This brief covers 12 films that contain oxygen. Their electron affinity and minimum direct gap were calculated with PBEsol+D3(BJ), run in SIESTA 5.4.2. Each structure had first been relaxed with PBE.

| crystal | crystal structure | film | electron affinity (eV) | minimum direct gap (eV) |
|---|---|---|---|---|
| GeSnO4(100) | Pmn2_1 | 9.3 Å | 6.335 | 0.164 |
| SnSiO4(100) | P-42_1m | 9.1 Å | 5.662 | 1.653 |
| GaInO3(100) | C2/m | 19.4 Å | 5.231 | 1.426 |
| SiGeO4(001) | P2_1 | 7.1 Å | 5.176 | 2.760 |
| AlInCdO4(11-20) | R3m | 8.4 Å | 4.729 | 1.094 |
| Zn3GeO4(11-20) | R3m | 5.1 Å | 4.213 | 1.538 |
| MgZn3O4(11-20) | P3m1 | 8.2 Å | 4.062 | 1.792 |
| MgPbO2(100) | P4/nmm | 9.6 Å | 3.373 | 1.487 |
| LiAlO2(11-20) | R-3m | 4.2 Å | 2.845 | 2.478 |
| Al2O3(0001) | R-3c | 6.6 Å | 1.994 | 4.995 |
| LaSO(110) | Cmce | 10.9 Å | 1.700 | 1.944 |
| MgBe3O4(010) | Cm | 7.1 Å | 1.641 | 4.272 |

The minimum direct gap of Al2O3(0001) is the largest in the table, at 4.995 eV, and that of GeSnO4(100) the smallest, at 0.164 eV. The electron affinity and the minimum direct gap broadly run in opposite directions: crystals with a larger electron affinity generally have a smaller minimum direct gap.

Compare SiGeO4(001) with MgPbO2(100): the electron affinity is 5.176 eV against 3.373 eV, so larger for SiGeO4(001), while the minimum direct gap of SiGeO4(001) is larger, 2.760 eV against 1.487 eV. A further exception is SnSiO4(100) against AlInCdO4(11-20). SnSiO4(100) has the larger electron affinity (5.662 eV against 4.729 eV), yet its minimum direct gap, at 1.653 eV, is larger than the 1.094 eV of AlInCdO4(11-20).